For 16 films with (100) faces, the table gives the mean nearest-neighbour distance and work function calculated with PBEsol in VASP.

| crystal | crystal structure | film | mean nearest-neighbour distance (Å) | work function (eV) |
|---|---|---|---|---|
| AlCuAg(100) | C2/m | 13.1 Å | 2.642 | 4.618 |
| Co2SiGe(100) | P2_1 | 17.9 Å | 2.316 | 4.585 |
| Sc3Ga2N5(100) | C2/m | 4.5 Å | 1.961 | 3.713 |
| Au3Pd(100) | I4/mmm | 8.1 Å | 2.796 | 5.297 |
| Zr2HfTiSi4(100) | – | 7 Å, Hf at the surface | 2.507 | 3.642 |
| CoP(100) | Pnma | 7.5 Å | 2.179 | 5.159 |
| ZrSiS(100) | P4/nmm | 8.8 Å | 2.550 | 4.515 |
| Zr4ZnPt(100) | – | 11 Å, Zr at the surface | 2.776 | 3.918 |
| VO2(100) | P4_2/mnm | 6.8 Å | 1.826 | 5.710 |
| Sc4AlN5(100) | C2/m | 13.5 Å | 2.083 | 3.262 |
| CeZnSbO(100) | P4/nmm | 4.1 Å | 2.419 | 3.583 |
| NiCu(100) | C2/m | 13.6 Å | 2.420 | 4.554 |
| In2SbAs(100) | – | 12 Å, As at the surface | 2.890 | 4.445 |
| Ti4CN(100) | I-4m2 | 8.3 Å | 2.035 | 3.551 |
| TiNiSi2(100) | Pmn2_1 | 3.8 Å | 2.357 | 4.564 |
| NaYBi(100) | I4/mmm | 7.2 Å | 3.138 | 3.347 |

There is no clear link between mean nearest-neighbour distance and work function among these crystals. Mean nearest-neighbour distance ranges from 1.826 Å for VO2(100) to 3.138 Å for NaYBi(100). The mean nearest-neighbour distance of Au3Pd(100) is 2.796 Å, close to the 2.776 Å of Zr4ZnPt(100), yet the work function is 5.297 eV against 3.918 eV.